## Computed values of work function and surface energy for films with (10-10) faces

The following values of work function and surface energy were computed for 20 films with (10-10) faces. All calculations were performed with PBEsol in GPAW.

```
crystal         crystal structure    film  work function (eV)  surface energy (J/m²)
Sn3N4(10-10)               P6_3/m   7.6 Å               5.930                   1.33
CoRh(10-10)             NiAs type   6.8 Å               5.039                   2.31
TaC(10-10)                 P6_3mc  11.8 Å               4.787                   2.28
Pd2Ge(10-10)                P-62m  11.6 Å               4.774                   1.55
RhTe2(10-10)            CdI2 type  10.2 Å               4.745                   0.82
MnCrTe2(10-10)              P-3m1  14.2 Å               4.583                   0.62
Ag(10-10)                P6_3/mmc   9.9 Å               4.505                   1.06
AlAg(10-10)                  R-3m   4.2 Å               4.477                   1.06
TaMoN2(10-10)               P-3m1   7.5 Å               4.468                   2.38
MnBi(10-10)             NiAs type   7.3 Å               4.444                   0.83
Mo3P2C(10-10)                 R32   9.4 Å               4.439                   2.51
PtSn(10-10)             NiAs type  14.3 Å               4.379                   1.10
AlCo(10-10)                  R-3m   4.6 Å               4.365                   1.76
ZnCu(10-10)                  R-3m   3.8 Å               4.352                   1.36
Nb2AlC(10-10)            P6_3/mmc   5.4 Å               4.342                   2.89
In3Ag2(10-10)               P-3m1  12.2 Å               4.263                   0.77
AlGa(10-10)                  R-3m   5.0 Å               4.193                   0.69
Hf(10-10)                     hcp  11.0 Å               3.974                   2.06
NbC(10-10)              NiAs type   5.4 Å               3.803                   2.77
BaTaS3(10-10)            P6_3/mmc  11.7 Å               3.044                   0.29
```

The largest work function in the table is found for Sn3N4(10-10), at 5.930 eV, and the smallest work function for BaTaS3(10-10), at 3.044 eV. When the work function is compared with the surface energy, no consistent pattern is found for these crystals. Although the work function is almost equal for Ag(10-10) (4.505 eV) and TaMoN2(10-10) (4.468 eV), a clear difference in surface energy is found, 1.06 J/m² compared with 2.38 J/m².